This table gives calculated densities for 13 crystals that contain silver. The method is PBEsol, and the calculations were done in VASP. The mean atomic mass is given for reference. It is derived from the formula, not computed.

| crystal | structure | mean atomic mass (u) | density (g/cm³) |
|---|---|---|---|
| Ag3Ru | Cmmm | 106.17 | 11.108 |
| In2Ag9Sn | P2/m | 109.93 | 10.216 |
| Ni2CuAg3Sn2 | P-4m2 | 92.75 | 10.008 |
| TiAg3 | I4/mmm | 92.87 | 9.380 |
| Zn2AgBiO4 | Pmc2_1 | 63.95 | 7.870 |
| Mg4Ag3PdSb4 | P-43m | 84.52 | 6.391 |
| Al3Cu2Ag | P4/mmm | 52.65 | 6.192 |
| CsAgF2 | P4/mmm | 69.69 | 5.592 |
| Ga4InAg3S8 | P4/m | 60.86 | 5.009 |
| CaAg | Cmcm | 73.97 | 4.744 |
| Li3AgSe2 | R-3m | 47.77 | 4.683 |
| K2InAgBr6 | Fm-3m | 78.03 | 4.086 |
| ScAgF4 | P4/mmm | 38.14 | 3.751 |

The density is highest for Ag3Ru, at 11.108 g/cm³, and lowest for ScAgF4, at 3.751 g/cm³. As a rule here, the mean atomic mass is higher in crystals whose density is higher. Compare Al3Cu2Ag with K2InAgBr6. With 6.192 g/cm³ against 4.086 g/cm³, Al3Cu2Ag has the higher density. Its mean atomic mass, however, is lower, at 52.65 u against 78.03 u. On average, the atoms of K2InAgBr6 weigh more than those of Al3Cu2Ag. It is still the less dense of the two, since each of its atoms occupies 31.7 Å³, while those of Al3Cu2Ag occupy 14.1 Å³.